I computed the distance to the site's neighbours and change in volume per atom of 15 point defects in crystals that contain molybdenum at the rev-vdW-DF2 level with VASP 6.6.1, and the table below summarizes the values.

```json
[
  {"crystal": "MoO3", "crystal structure": "P2_1/m", "defect": "8.33% N", "mean distance to neighbours (Å)": 1.808, "change in volume (%)": 0.989},
  {"crystal": "Mo4Se5S3", "crystal structure": "P3m1", "defect": "V-doped, cell of 36 atoms", "mean distance to neighbours (Å)": 2.426, "change in volume (%)": -0.684},
  {"crystal": "WMoS4", "crystal structure": "P-6m2", "defect": "Nb-doped, +1.6% biaxial strain in the (0001) plane, cell of 24 atoms", "mean distance to neighbours (Å)": 2.451, "change in volume (%)": -1.028},
  {"crystal": "MoSeS", "crystal structure": "P-6m2", "defect": "Sc-doped, cell of 24 atoms", "mean distance to neighbours (Å)": 2.513, "change in volume (%)": 1.736},
  {"crystal": "Mo2Te3S", "crystal structure": "P3m1", "defect": "12.5% Fe", "mean distance to neighbours (Å)": 2.528, "change in volume (%)": -0.230},
  {"crystal": "MoS2", "crystal structure": "P6_3/mmc", "defect": "25% Cl", "mean distance to neighbours (Å)": 2.567, "change in volume (%)": 1.639},
  {"crystal": "W2Mo2Se7S", "crystal structure": "P3m1", "defect": "Ta-doped, cell of 36 atoms", "mean distance to neighbours (Å)": 2.577, "change in volume (%)": 0.491},
  {"crystal": "WMo3Te6S2", "crystal structure": "P-6m2", "defect": "Cl-doped, cell of 36 atoms", "mean distance to neighbours (Å)": 2.585, "change in volume (%)": 0.170},
  {"crystal": "W3MoSe6S2", "crystal structure": "P3m1", "defect": "25% Br", "mean distance to neighbours (Å)": 2.703, "change in volume (%)": 1.381},
  {"crystal": "Mo4Te3Se4S", "crystal structure": "P3m1", "defect": "Sc-doped, cell of 36 atoms", "mean distance to neighbours (Å)": 2.738, "change in volume (%)": 1.211},
  {"crystal": "Mo4Te7Se", "crystal structure": "P3m1", "defect": "4.76% Sb", "mean distance to neighbours (Å)": 2.738, "change in volume (%)": -1.105},
  {"crystal": "WMo3Se8", "crystal structure": "P-6m2", "defect": "In-doped, cell of 36 atoms", "mean distance to neighbours (Å)": 2.752, "change in volume (%)": 2.047},
  {"crystal": "NbMoTe4", "crystal structure": "P-6m2", "defect": "25% Sb, +2.4% biaxial strain in the (0001) plane", "mean distance to neighbours (Å)": 2.765, "change in volume (%)": -0.963},
  {"crystal": "WMoTe3S", "crystal structure": "P3m1", "defect": "8.33% Sb", "mean distance to neighbours (Å)": 2.777, "change in volume (%)": -0.727},
  {"crystal": "W3MoTe8", "crystal structure": "Imm2", "defect": "12.5% Bi", "mean distance to neighbours (Å)": 2.896, "change in volume (%)": 0.450}
]
```

In-doped WMo3Se8 has the largest change in volume per atom in the table, at 2.047 %, while the smallest change in volume per atom, −1.105 %, belongs to Mo4Te7Se with 4.76% Sb. The distance to the site's neighbours and the change in volume per atom do not appear to be related in any clear way here. The distance to the site's neighbours of Mo4Te7Se with 4.76% Sb (2.738 Å) is close to that of In-doped WMo3Se8 (2.752 Å), whereas the change in volume per atom is −1.105 % for Mo4Te7Se with 4.76% Sb and 2.047 % for In-doped WMo3Se8. Separating the 7 crystals that contain tellurium from the rest gives mean changes in volume per atom of −0.171 % and 0.821 %, respectively.